We calculated the distance to the site's neighbours, maximum atomic spin moment and change in volume per atom of 11 manganese-doped crystals with PBE, using GPAW 26.7.0. The results are collected in the table.

```
crystal   crystal structure                      defect  mean distance to neighbours (Å)  max. spin moment of an atom (μB)  change in volume (%)
RuAs2                  Pnnm  Mn-doped, cell of 24 atoms                            2.448                             1.252                -0.706
Si3Ge4Sn               P3m1  Mn-doped, cell of 32 atoms                            2.435                             3.277                 0.255
SiGe            zinc blende  Mn-doped, cell of 32 atoms                            2.453                             3.191                 0.381
Cd3SeS2                P3m1  Mn-doped, cell of 36 atoms                            2.523                             4.128                -0.926
GaAs               wurtzite  Mn-doped, cell of 36 atoms                            2.464                             3.638                -0.176
Ge5Sn                  P3m1  Mn-doped, cell of 24 atoms                            2.448                             3.288                -2.729
Fe                      bcc  Mn-doped, cell of 32 atoms                            2.445                             2.413                -0.045
MgZn2O3              P6_3mc  Mn-doped, cell of 36 atoms                            2.060                             4.248                 0.574
ZrTa4C5                R-3m  Mn-doped, cell of 40 atoms                            2.234                             2.502                -1.279
HfC               rock salt  Mn-doped, cell of 32 atoms                            2.271                             2.573                -1.502
BiFeO3                  R3c  Mn-doped, cell of 30 atoms                            2.014                             3.706                -0.195
```

In this table, the change in volume per atom and the maximum atomic spin moment show no clear relation. The largest maximum atomic spin moment in the table belongs to Mn-doped MgZn2O3, at 4.248 μB. The smallest belongs to Mn-doped RuAs2, at 1.252 μB.